The band gap and ionisation energy of films that contain boron

Using VASP at the r2SCAN level, we have calculated the band gap and ionisation energy of 18 films that contain boron, and the table below sets them side by side. All crystal structures had first been relaxed with PBE, and the calculations were then carried out on those structures.

```
crystal             crystal structure                    film  band gap (eV)  ionisation energy (eV)
KBH4(110)                       F-43m                   7.1 Å           5.82                   6.635
Al2GaB3P3N3(10-10)               P31m                   4.8 Å           1.77                   5.592
BP(10-10)                    wurtzite                  16.6 Å           0.65                   5.072
Al2B5N7(110)                        –  9 Å, Al at the surface           0.49                   2.919
B2SbP(11-20)                     P3m1                   8.7 Å           0.49                   4.984
CsNa2BO3(100)                       –   9 Å, O at the surface           2.27                   4.194
GaBPN(11-20)                      R3m                   9.6 Å           1.18                   5.270
RbBH4(001)                      F-43m                   7.0 Å           6.36                   6.880
AlB2P3(11-20)                    P3m1                   8.5 Å           0.71                   5.383
Al5Ga3B2N10(11-20)                  –   8 Å, B at the surface           2.54                   5.511
BN(110)                   zinc blende                   3.8 Å           1.05                   6.485
AlBAs2(11-20)                     R3m                   9.3 Å           0.68                   5.153
LaBO3(010)                     P2_1/m                  10.3 Å           4.33                   6.676
B2PN(11-20)                      P3m1                   8.7 Å           1.12                   4.854
AlBN2(11-20)                     P3m1                   8.6 Å           3.11                   5.310
LiGeBO4(100)                      I-4                  11.4 Å           3.95                   7.578
Sc3Al2BN6(11-20)                    –   9 Å, B at the surface           1.11                   3.777
ScB2N3(110)                      C2/m                   7.6 Å           2.53                   5.108
```

The table suggests that the band gap generally follows the ionisation energy: crystals whose ionisation energy is higher mostly have a band gap that is larger too. The tendency does not hold for AlB2P3(11-20) and CsNa2BO3(100). With a higher ionisation energy (5.383 eV against 4.194 eV), AlB2P3(11-20) still has a smaller band gap (0.71 eV against 2.27 eV).

The crystals AlB2P3(11-20) and AlBN2(11-20) have nearly the same ionisation energy, 5.383 eV and 5.310 eV, yet their band gap differs clearly, at 0.71 eV for AlB2P3(11-20) and 3.11 eV for AlBN2(11-20). Of the crystals in the table, LiGeBO4(100) has the highest ionisation energy, 7.578 eV, and Al2B5N7(110) the lowest, 2.919 eV.